For 11 films that contain bromine we calculated the electron affinity, band gap, surface energy and ionisation energy with PBEsol, using VASP 6.6.1, and the results are collected in the following table.

| crystal | crystal structure | film | electron affinity (eV) | band gap (eV) | surface energy (J/m²) | ionisation energy (eV) |
|---|---|---|---|---|---|---|
| Ca2BrN(11-20) | R-3m | 5.5 Å | 2.31 | 0.623 | 0.958 | 2.9 |
| CsBr(110) | CsCl type | 9.0 Å | 1.33 | 3.861 | 0.153 | 5.2 |
| Cs5Br4Cl(100) | I4/m | 22.6 Å | 1.39 | 4.068 | 0.132 | 5.5 |
| Li2Ag2BrCl3(11-20) | R3m | 5.7 Å | 3.06 | 2.524 | 0.286 | 5.6 |
| AgBi2S3Br(010) | P2_1/m | 6.0 Å | 4.65 | 1.002 | 0.511 | 5.7 |
| GaAgBrN(11-20) | R3m | 6.6 Å | 4.87 | 0.885 | 0.488 | 5.8 |
| Rb2IBr(110) | P4/mmm | 7.1 Å | 1.66 | 4.114 | 0.086 | 5.8 |
| K5Br2Cl3(11-20) | R-3m | 4.5 Å | 1.51 | 4.369 | 0.226 | 5.9 |
| MgInBr3(001) | Pnma | 7.6 Å | 2.96 | 3.096 | 0.082 | 6.1 |
| AgBr(11-20) | wurtzite | 17.4 Å | 4.76 | 1.312 | 0.058 | 6.1 |
| Na5Br2Cl3(100) | C2/m | 18.2 Å | 2.03 | 4.429 | 0.220 | 6.5 |

Of the crystals in the table, GaAgBrN(11-20) has the largest electron affinity, at 4.87 eV, and CsBr(110) has the smallest electron affinity, at 1.33 eV. On the whole, the electron affinity goes down as the band gap goes up: where the band gap is larger, the electron affinity tends to be smaller.

The tendency does not hold everywhere. Compare Na5Br2Cl3(100) and CsBr(110): the band gap is 4.429 eV for Na5Br2Cl3(100) and 3.861 eV for CsBr(110), while the electron affinity is 2.03 eV for Na5Br2Cl3(100) and 1.33 eV for CsBr(110), so the electron affinity of Na5Br2Cl3(100) is larger. A similar exception appears for AgBr(11-20) and Ca2BrN(11-20). Here the band gap of AgBr(11-20) is larger, 1.312 eV against 0.623 eV for Ca2BrN(11-20), but the electron affinity of AgBr(11-20) is larger: 4.76 eV compared with 2.31 eV. If we split the table, the 4 crystals that contain silver come to a mean electron affinity of 4.33 eV, compared with 1.88 eV for the others.